PBE calculations in SIESTA give the density and mean nearest-neighbour distance of the 17 crystals of space group Pm listed here. Mean atomic masses are taken from the formulas, not from the calculations.

```json
[
  {"crystal": "Mn3PtIrMo3", "density (g/cm³)": 12.629, "mean nearest-neighbour distance (Å)": 2.57, "mean atomic mass (u)": 105},
  {"crystal": "PdIr2RuGe4", "density (g/cm³)": 11.413, "mean nearest-neighbour distance (Å)": 2.51, "mean atomic mass (u)": 110},
  {"crystal": "NiPt3Si2Ge2", "density (g/cm³)": 11.335, "mean nearest-neighbour distance (Å)": 2.45, "mean atomic mass (u)": 106},
  {"crystal": "Hf3NiSi4", "density (g/cm³)": 8.935, "mean nearest-neighbour distance (Å)": 2.49, "mean atomic mass (u)": 88},
  {"crystal": "Ni3IrSi2Ge2", "density (g/cm³)": 8.663, "mean nearest-neighbour distance (Å)": 2.36, "mean atomic mass (u)": 71},
  {"crystal": "Co2NiIrSi4", "density (g/cm³)": 7.907, "mean nearest-neighbour distance (Å)": 2.31, "mean atomic mass (u)": 60},
  {"crystal": "Co2NiPtSi4", "density (g/cm³)": 7.797, "mean nearest-neighbour distance (Å)": 2.31, "mean atomic mass (u)": 60},
  {"crystal": "Hf3Si2GeN8", "density (g/cm³)": 6.499, "mean nearest-neighbour distance (Å)": 1.86, "mean atomic mass (u)": 55},
  {"crystal": "Ni3PdSi4", "density (g/cm³)": 6.288, "mean nearest-neighbour distance (Å)": 2.33, "mean atomic mass (u)": 49},
  {"crystal": "In8Sb3N5", "density (g/cm³)": 5.780, "mean nearest-neighbour distance (Å)": 2.32, "mean atomic mass (u)": 85},
  {"crystal": "ZrTi3Si3Ge", "density (g/cm³)": 5.048, "mean nearest-neighbour distance (Å)": 2.55, "mean atomic mass (u)": 49},
  {"crystal": "Ti3MoSi4", "density (g/cm³)": 4.939, "mean nearest-neighbour distance (Å)": 2.48, "mean atomic mass (u)": 44},
  {"crystal": "Ti3CoSi4", "density (g/cm³)": 4.598, "mean nearest-neighbour distance (Å)": 2.46, "mean atomic mass (u)": 39},
  {"crystal": "Zr3Si3N8", "density (g/cm³)": 4.089, "mean nearest-neighbour distance (Å)": 1.86, "mean atomic mass (u)": 34},
  {"crystal": "MgCu3SeS3", "density (g/cm³)": 3.990, "mean nearest-neighbour distance (Å)": 2.31, "mean atomic mass (u)": 49},
  {"crystal": "Ba2Ca2Li3MgZn4", "density (g/cm³)": 3.683, "mean nearest-neighbour distance (Å)": 3.01, "mean atomic mass (u)": 55},
  {"crystal": "Al4AsP2N", "density (g/cm³)": 2.885, "mean nearest-neighbour distance (Å)": 2.18, "mean atomic mass (u)": 32}
]
```

In most cases, the crystals with the higher mean atomic mass also have the higher density. Exceptions exist. For Ba2Ca2Li3MgZn4, the mean atomic mass is 55 u and the density 3.683 g/cm³, for Ti3MoSi4 they are 44 u and 4.939 g/cm³, so the mean atomic mass of Ba2Ca2Li3MgZn4 is higher while its density is lower. Density equals mean atomic mass divided by volume per atom. The atoms of Ba2Ca2Li3MgZn4 are heavier than those of Ti3MoSi4, but the volume per atom is larger still (24.9 Å³ against 14.8 Å³), so Ba2Ca2Li3MgZn4 is less dense.

The calculations do not settle whether these crystals can be made, and some of them have never existed outside paper.